**Ionisation energy, minimum direct gap and electron affinity of films that contain oxygen**

Below are 9 films that contain oxygen with their ionisation energy, minimum direct gap and electron affinity. All values were calculated with HSE06@PBE using GPAW. The geometries used were relaxed with PBEsol in advance.

```json
[
  {"crystal": "Ga2SiGeO7(010)", "crystal structure": "Cm", "film": "8.2 Å", "ionisation energy (eV)": 9.072, "minimum direct gap (eV)": 4.769, "electron affinity (eV)": 4.4},
  {"crystal": "Mg2Zn3CdO6(10-10)", "crystal structure": "P31m", "film": "14.9 Å", "ionisation energy (eV)": 7.181, "minimum direct gap (eV)": 3.139, "electron affinity (eV)": 4.0},
  {"crystal": "Ta2O5(010)", "crystal structure": "Pmmn", "film": "13.0 Å", "ionisation energy (eV)": 6.813, "minimum direct gap (eV)": 3.810, "electron affinity (eV)": 4.0},
  {"crystal": "MgCd2O3(11-20)", "crystal structure": "P3m1", "film": "3.4 Å", "ionisation energy (eV)": 6.826, "minimum direct gap (eV)": 3.139, "electron affinity (eV)": 3.7},
  {"crystal": "AlGaO3(110)", "crystal structure": "C2/m", "film": "5.8 Å", "ionisation energy (eV)": 8.408, "minimum direct gap (eV)": 4.896, "electron affinity (eV)": 3.6},
  {"crystal": "SrWO4(001)", "crystal structure": "I4_1/a", "film": "5.9 Å", "ionisation energy (eV)": 8.255, "minimum direct gap (eV)": 6.433, "electron affinity (eV)": 1.8},
  {"crystal": "YAlO3(11-20)", "crystal structure": "P3m1", "film": "8.3 Å", "ionisation energy (eV)": 5.931, "minimum direct gap (eV)": 4.425, "electron affinity (eV)": 1.6},
  {"crystal": "LiIO3(10-10)", "crystal structure": "P6_3", "film": "4.7 Å", "ionisation energy (eV)": 7.359, "minimum direct gap (eV)": 6.164, "electron affinity (eV)": 1.5},
  {"crystal": "BeO(11-20)", "crystal structure": "wurtzite", "film": "6.7 Å", "ionisation energy (eV)": 8.563, "minimum direct gap (eV)": 7.467, "electron affinity (eV)": 1.1}
]
```

Ga2SiGeO7(010) has the largest electron affinity (4.4 eV), while BeO(11-20) has the smallest electron affinity (1.1 eV). On the whole, the electron affinity falls as the minimum direct gap rises. Compare Ga2SiGeO7(010) with MgCd2O3(11-20): the minimum direct gap is 4.769 eV against 3.139 eV, so larger for Ga2SiGeO7(010), while the electron affinity of Ga2SiGeO7(010) is larger, 4.4 eV against 3.7 eV. Similarly, AlGaO3(110) has a larger minimum direct gap than YAlO3(11-20), at 4.896 eV compared with 4.425 eV, while its electron affinity is larger, at 3.6 eV compared with 1.6 eV.